# Mean nearest-neighbour distances computed for crystals that contain germanium

This file covers 9 crystals that contain germanium. Their mean nearest-neighbour distances are results of calculations with CHGNet 0.3.0 in the chgnet package, not measured values. The mean atomic mass is not a calculated result. It follows directly from the chemical formula.

```
crystal                    mean nearest-neighbour distance (Å)  mean atomic mass (u)
SiGeO4 (P2_1)                                           1.6454                 27.45
TaGe (zinc blende)                                      2.5630                126.79
SrNi2Ge2 (I4/mmm)                                       2.5667                 70.05
CuGeO3 (R-3)                                            1.9186                 36.83
ZnGeP2 (I-42d)                                          2.3713                 49.99
ZrHfGe2O8 (C222)                                        1.9531                 45.25
SiGe (Imm2)                                             2.3926                 50.36
HfFeGe (P-62m)                                          2.5605                102.32
CsGeI3 (cubic perovskite)                               3.2578                117.25
```

In general, a larger mean nearest-neighbour distance is accompanied by a higher mean atomic mass, with some exceptions. The tendency does not hold for SrNi2Ge2 and TaGe. Although the mean nearest-neighbour distance of SrNi2Ge2 is larger (2.5667 Å compared with 2.5630 Å), its mean atomic mass, 70.05 u, is lower than that of TaGe, 126.79 u. TaGe and SrNi2Ge2 have nearly the same mean nearest-neighbour distance (2.5630 Å and 2.5667 Å) but clearly different values of the mean atomic mass (126.79 u and 70.05 u). Within the table, the mean nearest-neighbour distance is largest for CsGeI3, at 3.2578 Å, and smallest for SiGeO4, at 1.6454 Å.